For 8 crystals that contain antimony, I give the band gaps below. These are calculated values, obtained with WC as implemented in GPAW. The geometries come from an earlier relaxation with r2SCAN. The mean atomic mass needs no calculation. It is fixed by the formula.

<table>
<tr><th>crystal</th><th>band gap (eV)</th><th>mean atomic mass (u)</th></tr>
<tr><td>WSb2 (Pa-3)</td><td>0.000</td><td>142.5</td></tr>
<tr><td>AlIn5Sb2As4 (Pmm2)</td><td>0.000</td><td>95.4</td></tr>
<tr><td>Ba2VSbN4 (P4mm)</td><td>0.000</td><td>62.9</td></tr>
<tr><td>WSb2 (C2/m)</td><td>0.000</td><td>142.5</td></tr>
<tr><td>Ge2Sb2S5 (Cm)</td><td>0.191</td><td>61.0</td></tr>
<tr><td>Al5GaSb2As4 (Cm)</td><td>0.978</td><td>62.3</td></tr>
<tr><td>PbSb2S3O3 (Cm)</td><td>1.777</td><td>66.1</td></tr>
<tr><td>NaSbO3 (R-3)</td><td>2.965</td><td>38.5</td></tr>
</table>

As a rule, the mean atomic mass is lower where the band gap is larger, with some exceptions. Compare PbSb2S3O3 with Ge2Sb2S5: PbSb2S3O3 has the larger band gap (1.777 eV versus 0.191 eV), but a mean atomic mass (66.1 u) that is higher than that of Ge2Sb2S5 (61.0 u).